**Results for crystals of space group C2/m that contain chlorine: density, band gap and mean nearest-neighbour distance**

For 11 crystals of space group C2/m that contain chlorine I calculated the density, band gap and mean nearest-neighbour distance with rVV10, using the unnamed code, and the following table sets out the results.

\begin{tabular}{lrrr}
\hline
crystal & density (g/cm³) & band gap (eV) & mean nearest-neighbour distance (Å) \\
\hline
SiSCl2 & 2.4 & 0.00 & 2.144 \\
FeCl2 & 3.3 & 0.00 & 2.477 \\
CdNiCl4 & 3.8 & 1.31 & 2.480 \\
Hg3Bi2S2Cl8 & 5.5 & 2.72 & 2.633 \\
Hg3Sb2S2Cl8 & 4.9 & 2.62 & 2.559 \\
SiPb2N2Cl2 & 5.8 & 2.09 & 2.256 \\
MoCl3 & 3.7 & 1.35 & 2.433 \\
MnFeCl4 & 3.2 & 0.00 & 2.508 \\
BiCl & 6.4 & 0.19 & 2.879 \\
AgSbCl4 & 3.8 & 1.48 & 2.708 \\
CoCl2 & 3.5 & 0.43 & 2.451 \\
\hline
\end{tabular}

On the whole, crystals with a larger band gap also have a higher density, though the rule is not strict. I would point to AgSbCl4 and BiCl as a case that goes against this. Although AgSbCl4 has the larger band gap (1.48 eV, compared with 0.19 eV), its density (3.8 g/cm³) is lower than that of BiCl (6.4 g/cm³). Of the crystals in the table, 3 contain sulfur. Their mean band gap is 1.78 eV, against 0.86 eV for the remaining ones.